## Table of minimum direct gap, surface energy and mean nearest-neighbour distance for films with (101) faces

This report covers 11 films with (101) faces. For each of them I calculated the minimum direct gap, surface energy and mean nearest-neighbour distance with r2SCAN in VASP 6.6.1, and the table gives the values.

| crystal | crystal structure | film | minimum direct gap (eV) | surface energy (J/m²) | mean nearest-neighbour distance (Å) |
|---|---|---|---|---|---|
| MgF2(101) | rutile | 10.3 Å | 7.1 | 0.916 | 1.943 |
| GeO2(101) | rutile | 4.8 Å | 4.0 | 1.228 | 1.738 |
| ZrGeO4(101) | I4_1/a | 4.4 Å | 3.9 | 1.233 | 1.796 |
| Na4SeS(101) | P4/mmm | 7.7 Å | 2.8 | 0.282 | 2.817 |
| ZnGa2S4(101) | I-42m | 18.6 Å | 2.3 | 0.627 | 2.260 |
| ZnIn2Se4(101) | I-42m | 5.1 Å | 1.9 | 0.377 | 2.525 |
| TlS(101) | I4/mcm | 5.1 Å | 1.8 | 0.233 | 2.692 |
| TlSe(101) | I4/mcm | 8.1 Å | 1.3 | 0.366 | 2.747 |
| Cu2HgI4(101) | I-42m | 10.8 Å | 1.2 | 0.110 | 2.579 |
| SnO2(101) | rutile | 8.0 Å | 1.2 | 1.764 | 2.030 |
| PtS(101) | P4_2/mmc | 12.1 Å | 0.8 | 0.912 | 2.283 |

Broadly, a crystal with a larger mean nearest-neighbour distance has a lower surface energy in these results. I note an exception in Na4SeS(101) compared with Cu2HgI4(101): its mean nearest-neighbour distance is larger (2.817 Å versus 2.579 Å), while its surface energy is higher (0.282 J/m² versus 0.110 J/m²).